Here you will find 9 films with (010) faces that contain sulfur with their band gap and surface energy, each value calculated using PBEsol as implemented in GPAW 26.7.0.

| crystal | crystal structure | film | band gap (eV) | surface energy (J/m²) |
|---|---|---|---|---|
| PdSeS(010) | P2_12_12_1 | 11.5 Å | 0.000 | 0.650 |
| Ag2SO4(010) | Fddd | 11.3 Å | 1.212 | 0.238 |
| Ge5Te4S(010) | Cm | 8.2 Å | 0.584 | 0.326 |
| InS(010) | Pnnm | 5.3 Å | 0.000 | 0.616 |
| NaBiS2(010) | Fdd2 | 11.6 Å | 0.846 | 0.315 |
| BaSeS(010) | Cc | 4.8 Å | 1.668 | 0.423 |
| GeSnS2(010) | Cm | 5.9 Å | 0.426 | 0.415 |
| Cd4Te2SeS(010) | Cm | 6.6 Å | 1.460 | 0.308 |
| CoSbS(010) | Pmn2_1 | 9.6 Å | 0.000 | 1.538 |

Although the surface energy of BaSeS(010) (0.423 J/m²) nearly matches that of GeSnS2(010) (0.415 J/m²), the band gap of BaSeS(010) is 1.668 eV, well away from the 0.426 eV of GeSnS2(010). There is a general tendency for a higher surface energy to go with a smaller band gap. Do not expect it to hold for every pair. The trend does not hold for BaSeS(010) compared with NaBiS2(010). Although BaSeS(010) has the higher surface energy, 0.423 J/m² against 0.315 J/m², its band gap of 1.668 eV is larger than the 0.846 eV of NaBiS2(010).